**Calculated Fermi velocity, maximum zone-centre phonon frequency without LO shift and minimum optical phonon frequency of crystals that contain molybdenum**

CP2K 2026.2 calculations at the rev-vdW-DF2 level gave the Fermi velocity, maximum zone-centre phonon frequency without LO shift and minimum optical phonon frequency of 8 crystals that contain molybdenum shown in the table.

| crystal | structure | mean Fermi velocity (×10⁵ m/s) | max. phonon at Γ, no LO shift (cm⁻¹) | min. optical phonon at Γ (cm⁻¹) |
|---|---|---|---|---|
| Pt2Mo | I4/mmm | 2.3 | 170 | 92.3 |
| Ti2AlMo | Heusler | 3.1 | 333 | 164.2 |
| MoAs | I4_1md | 3.3 | 279 | 119.8 |
| Ti2PtMo | Heusler | 3.4 | 265 | 182.3 |
| RuMo | WC type | 5.0 | 165 | 133.6 |
| MoB | Cmcm | 5.9 | 669 | 190.8 |
| AlMo | Cmmm | 6.1 | 354 | 66.7 |
| TaW2Mo | F-43m | 7.5 | 228 | 170.3 |

The Fermi velocity is highest for TaW2Mo (7.5 ×10⁵ m/s) and lowest for Pt2Mo (2.3 ×10⁵ m/s). The values show no clear connection between minimum optical phonon frequency and Fermi velocity.